The data set contains 8 crystals that contain zinc. For each, the formation energy and maximum zone-centre phonon frequency without LO shift were calculated with PBE, using VASP.

| crystal | structure | formation energy (eV/atom) | max. phonon at Γ, no LO shift (cm⁻¹) |
|---|---|---|---|
| MgZnO2 | R3m | -2.04 | 527.8 |
| Mg2Zn2TeSe3 | Cm | -0.88 | 288.6 |
| MgZnBr4 | Cmmm | -1.17 | 286.9 |
| CaZn3Se4 | Amm2 | -0.89 | 253.2 |
| ZnHgSe2 | P6_3mc | -0.42 | 214.2 |
| Zn2CdNi | P4/mmm | -0.07 | 199.7 |
| ZnSnTeSe | P3m1 | -0.33 | 177.8 |
| Zn2CdTe3 | Cmc2_1 | -0.45 | 169.6 |

Of the crystals listed, Zn2CdNi has the highest formation energy (-0.07 eV/atom) and MgZnO2 the lowest (-2.04 eV/atom). Across the table, the maximum zone-centre phonon frequency without LO shift mostly falls as the formation energy rises, though not in every case. The tendency does not hold for Zn2CdNi and Zn2CdTe3. Although the formation energy of Zn2CdNi is higher (-0.07 eV/atom compared with -0.45 eV/atom), its maximum zone-centre phonon frequency without LO shift, 199.7 cm⁻¹, is higher than that of Zn2CdTe3, 169.6 cm⁻¹. Separating the 3 crystals that contain magnesium from the others gives mean values of the formation energy of -1.36 eV/atom and -0.43 eV/atom, respectively.